The longitudinal speed of sound, Young's modulus and Poisson's ratio of crystals that contain copper

For 15 crystals that contain copper, the table gives the longitudinal speed of sound, Young's modulus and Poisson's ratio as SevenNet-l3i5 calculations in SevenNet yield them.

```
crystal              longitudinal speed of sound (km/s)  Young's modulus (GPa)  Poisson's ratio
Al5CoCu (Cm)                                      6.180                 104.72           0.3427
CoNiCu2 (P4mm)                                    5.724                 190.54           0.3408
CoNiCu2 (Cm)                                      5.686                 186.34           0.3442
Co3Cu5 (P2/m)                                     5.566                 160.51           0.3662
CoCuRu2 (Pmmm)                                    5.517                 182.29           0.3715
CeYCu4Si2Ge2 (P4mm)                               4.978                 122.04           0.3097
GaCuS2 (P3m1)                                     4.925                  68.21           0.3352
MgCoCu2O4 (Cm)                                    4.865                  51.46           0.4028
CuIr (R-3m)                                       4.697                 203.54           0.3611
Cu2Ir2W3Mo (Pm)                                   4.659                 180.01           0.3884
Sr2NiCuSb2 (P-6m2)                                3.800                  60.07           0.3116
AlCuTe2 (R-3m)                                    3.723                  59.46           0.3319
BaCuRuAs2 (I-4m2)                                 3.681                  64.34           0.3323
Cu9Ag3Sn4 (Pm)                                    3.661                  48.41           0.4181
ZrCdCu2Se4 (I-42m)                                3.593                  31.08           0.4033
```

The table shows a tendency for the Young's modulus to increase along with the longitudinal speed of sound. Compare Al5CoCu with CuIr: the longitudinal speed of sound of Al5CoCu, 6.180 km/s, exceeds that of CuIr, 4.697 km/s, yet the Young's modulus of Al5CoCu, 104.72 GPa, is lower than the 203.54 GPa of CuIr. Of the crystals in the table, 6 contain cobalt. Their mean longitudinal speed of sound is 5.590 km/s, against 4.191 km/s for the remainder. Al5CoCu has the highest longitudinal speed of sound in the table, 6.180 km/s, and ZrCdCu2Se4 the lowest, 3.593 km/s.